For 11 films that contain oxygen, ionisation energy, electron affinity and minimum direct gap were calculated with rev-vdW-DF2, using VASP. The results are tabulated below. Structures were relaxed beforehand with PBEsol.

```
crystal         crystal structure                     film  ionisation energy (eV)  electron affinity (eV)  minimum direct gap (eV)
LiSiNO(100)                Pca2_1                    5.2 Å                   6.053                   2.663                    3.389
HfO2(100)                P4_2/nmc                    8.9 Å                   5.375                   2.282                    3.094
WPbO4(001)                 I4_1/a                   11.9 Å                   7.305                   4.286                    3.090
HfTiO4(010)              P2_12_12                   10.1 Å                   7.000                   4.172                    2.832
Ga2O3(0001)                  R-3c                   11.2 Å                   7.138                   4.321                    2.825
TiO2(100)                  P2_1/c                   14.1 Å                   7.824                   5.584                    2.240
Ba2LaSbO6(010)               C2/m                    9.1 Å                   5.253                   3.593                    1.660
NbCuO3(11-20)                R-3c                   10.3 Å                   5.845                   4.924                    0.927
MgPbO3(11-20)                 R3c                   10.8 Å                   7.174                   6.320                    0.861
SrCaPdO3(001)                   –  13 Å, Ca at the surface                   3.892                   3.401                    0.491
Sr2PdO3(001)                    –  13 Å, Sr at the surface                   3.127                   2.800                    0.475
```

As a rule, the ionisation energy is higher in crystals whose electron affinity is larger. An exception: Ba2LaSbO6(010) has a larger electron affinity than LiSiNO(100) (3.593 eV, 2.663 eV), while its ionisation energy of 5.253 eV is lower than the 6.053 eV of LiSiNO(100).

Likewise, NbCuO3(11-20) does not follow the tendency when set against WPbO4(001). Its electron affinity is larger (4.924 eV compared with 4.286 eV), and still its ionisation energy is lower (5.845 eV compared with 7.305 eV). TiO2(100) has the highest ionisation energy, 7.824 eV. Sr2PdO3(001) has the lowest, 3.127 eV.